This table contains mean nearest-neighbour distance, band gap, formation energy and density of 11 crystals that contain hydrogen, computed at the LDA level with SIESTA.

\begin{tabular}{lrrrr}
\hline
crystal & mean nearest-neighbour distance (Å) & band gap (eV) & formation energy (eV/atom) & density (g/cm³) \\
\hline
ZrH4 (C2/c) & 1.84 & 3.42 & 0.6533 & 0.330 \\
TlH3 (ReO3 type) & 1.94 & 0.00 & 0.3487 & 5.922 \\
CuPH4 (Cmmm) & 1.75 & 0.00 & 0.2708 & 3.524 \\
Mg3SbH3 (Pm-3m) & 2.59 & 1.27 & 0.1415 & 2.361 \\
CoSnH3 (Cmcm) & 1.52 & 0.00 & -0.0083 & 6.357 \\
Ga3P3H2 (R3m) & 1.90 & 1.35 & -0.2546 & 3.810 \\
LiTeH (Pmc2\_1) & 2.05 & 1.60 & -0.4721 & 3.554 \\
Li2PdH4 (I4/mmm) & 1.79 & 0.91 & -0.4806 & 3.393 \\
BaCaLi2H6 (Fm-3m) & 2.03 & 1.54 & -0.7351 & 3.103 \\
NbHN (Pmn2\_1) & 1.98 & 0.00 & -0.9414 & 6.570 \\
Li2H2SeO (Pm) & 1.48 & 1.98 & -1.2056 & 2.693 \\
\hline
\end{tabular}

In general, the band gap is smaller where the density is higher. Not all crystals follow this pattern. For LiTeH, the density is 3.554 g/cm³ and thus higher than the 2.361 g/cm³ of Mg3SbH3, while the band gap of LiTeH (1.60 eV) is larger than that of Mg3SbH3 (1.27 eV). A further exception is given by Ga3P3H2 and CuPH4: the density of Ga3P3H2 is higher (3.810 g/cm³ against 3.524 g/cm³), yet its band gap is larger (1.35 eV against 0.00 eV). Values of band gap of 0.00 eV for CuPH4 and 1.60 eV for LiTeH are found, despite nearly equal values of density of 3.524 g/cm³ and 3.554 g/cm³. With LDA, band gaps are usually obtained smaller than measured.